The following data cover 7 crystals of the NiAs type. For each crystal they give the density of states near the Fermi level, maximum atomic spin moment and lattice parameter a, calculated with PBEsol in the unnamed plane-wave code.

| crystal | DOS within 0.2 eV of the Fermi level (states/eV per atom) | max. spin moment of an atom (μB) | a (Å) |
|---|---|---|---|
| SmGd | 4.779 | 7.38 | 3.589 |
| NdSm | 6.852 | 6.08 | 3.586 |
| SmY | 4.386 | 5.99 | 3.573 |
| CrTe | 0.730 | 3.17 | 4.036 |
| CrSb | 0.591 | 2.57 | 3.946 |
| MnAs | 0.728 | 2.40 | 3.572 |
| CrS | 0.745 | 2.20 | 3.352 |

The density of states near the Fermi level ranges from 0.591 states/eV per atom for CrSb to 6.852 states/eV per atom for NdSm. The data show a tendency for the density of states near the Fermi level and the maximum atomic spin moment to move together. A crystal with a higher density of states near the Fermi level mostly has a larger maximum atomic spin moment.

One exception concerns CrS and CrSb. Of the two, CrS has the higher density of states near the Fermi level, at 0.745 states/eV per atom compared with 0.591 states/eV per atom. Its maximum atomic spin moment of 2.20 μB is nevertheless smaller than the 2.57 μB found for CrSb. A mean density of states near the Fermi level of 5.339 states/eV per atom is found for the 3 crystals that contain samarium. The other crystals give a mean of 0.699 states/eV per atom.